# Calculated band gaps of crystals that contain caesium

For 9 crystals that contain caesium, the band gaps were calculated with HSE03 using VASP and are given below. Prior relaxation of the structures used r2SCAN. Mean atomic masses follow from the composition and are not outputs of the calculations.

| crystal | band gap (eV) | mean atomic mass (u) |
|---|---|---|
| CsCoCl3 (P6_3/mmc) | 2.89 | 60 |
| CsCdF3 (cubic perovskite) | 5.10 | 60 |
| CsYSe2 (R-3m) | 2.49 | 95 |
| CsMgCl3 (P6_3/mmc) | 6.43 | 53 |
| CsMgF3 (cubic perovskite) | 8.76 | 43 |
| Cs2SnI4BrCl (I4mm) | 1.11 | 112 |
| CsScSe2 (R-3m) | 2.03 | 84 |
| CsCaF3 (cubic perovskite) | 8.94 | 46 |
| Cs4MnNi3F12 (R-3m) | 4.75 | 50 |

Crystals with a higher mean atomic mass tend to have a smaller band gap. The trend does not hold for CsCdF3 and Cs4MnNi3F12. Although the mean atomic mass of CsCdF3 is higher (60 u versus 50 u), its band gap, 5.10 eV, is larger than that of Cs4MnNi3F12, 4.75 eV. For the 4 crystals that contain fluorine, the band gap averages 6.89 eV, compared with 2.99 eV for the rest.